**Crystals of space group R-3m and their volume per atom and density**

The table below holds 13 crystals of space group R-3m. Its columns give the volume per atom and density. The values come from calculations with r2SCAN in GPAW 26.7.0.

```
crystal,volume per atom (Å³),density (g/cm³)
Mo2As2O,20.0,6.0
ScAgO2,13.8,5.6
NaAgBr2,25.4,4.8
NaAuBr2,25.4,6.2
ZnAg,15.8,9.1
Cs2BrCl,45.7,3.5
Cd,21.7,8.6
Ga4C,18.8,5.1
TiRuBi2O6,12.9,8.6
K4CdP2,35.9,2.2
Ba2NF,23.1,5.5
CoAgO2,10.4,7.9
NaCuBr2,22.5,4.6
```

The range of the volume per atom runs from 10.4 Å³ for CoAgO2 to 45.7 Å³ for Cs2BrCl. Look at the density and the volume per atom side by side. Where the density is higher, the volume per atom is mostly smaller. Compare NaAuBr2 with Ga4C. The density of NaAuBr2 is higher, 6.2 g/cm³ against 5.1 g/cm³. But the volume per atom of NaAuBr2 is larger, 25.4 Å³ against 18.8 Å³. Why is NaAuBr2 denser than Ga4C? Not because its atoms are packed closer, since they are not. The cause is mass: 95 u on average for NaAuBr2, 58 u for Ga4C. Density divides mean atomic mass by volume per atom. The larger mass wins. Among the crystals that contain oxygen, 4 in all, the mean volume per atom is 14.3 Å³. Among the remaining ones it is 26.0 Å³.